# Results for gap between filled and empty levels and maximum atomic spin moment of point defects in crystals that contain silicon

For 8 point defects in crystals that contain silicon, the gap between filled and empty levels and maximum atomic spin moment were calculated with HLE16 in VASP, and the results are collected in the following table. The geometries had been obtained in advance by relaxation with r2SCAN.

| crystal | crystal structure | defect | gap between filled and empty levels (eV) | max. spin moment of an atom (μB) |
|---|---|---|---|---|
| Ba3SiO5 | I4/mcm | B-doped, cell of 72 atoms | 0.000 | 0.14 |
| ZnAg2SiO4 | Pc | As-doped, cell of 32 atoms | 0.595 | 0.33 |
| Si3N4 | P6_3/m | Cd-doped, cell of 42 atoms | 0.000 | 0.59 |
| Mg2SiO4 | spinel | Sb-doped, cell of 56 atoms | 1.578 | 0.30 |
| Ni2SiO4 | spinel | P-doped, cell of 56 atoms | 0.000 | 1.48 |
| In2Si2O7 | C2/m | C-doped, cell of 44 atoms | 2.290 | 0.96 |
| ZnCu2SiSe4 | Pmn2_1 | Sb-doped, cell of 32 atoms | 0.235 | 0.16 |
| SiO2 | C2/c | Br-doped, cell of 36 atoms | 3.679 | 0.40 |

No clear relation between the gap between filled and empty levels and the maximum atomic spin moment can be discerned in this table.